Here 9 films that contain oxygen appear with their band gap, work function and surface energy, each computed with PBEsol using SIESTA.

```
crystal         crystal structure    film  band gap (eV)  work function (eV)  surface energy (J/m²)
CoPtO2(11-20)                R-3m   4.2 Å            0.0               4.644                   2.03
HfNbO4(100)                 I-4m2   7.9 Å            0.0               3.050                   0.93
BaSrRuO4(100)                I4mm   7.8 Å            0.0               2.500                   1.17
RuO2(110)                I4_1/amd   4.0 Å            0.0               4.397                   1.87
HfSnO4(010)                  Cmmm   3.4 Å            0.0               5.770                   2.13
Ba2LiOsO6(110)              Fm-3m  11.4 Å            0.0               3.988                   0.82
MgZn3O4(010)                 Amm2   3.9 Å            0.0               5.293                   3.08
CdCoO2(10-10)                R-3m   5.3 Å            0.0               4.036                   1.13
Ba2CuO3(001)                 Immm   6.5 Å            0.0               1.283                   0.54
```

Crystals with a higher surface energy mostly have a larger work function as well. Compare BaSrRuO4(100) with Ba2LiOsO6(110): BaSrRuO4(100) has the higher surface energy (1.17 J/m² versus 0.82 J/m²) but the smaller work function (2.500 eV versus 3.988 eV).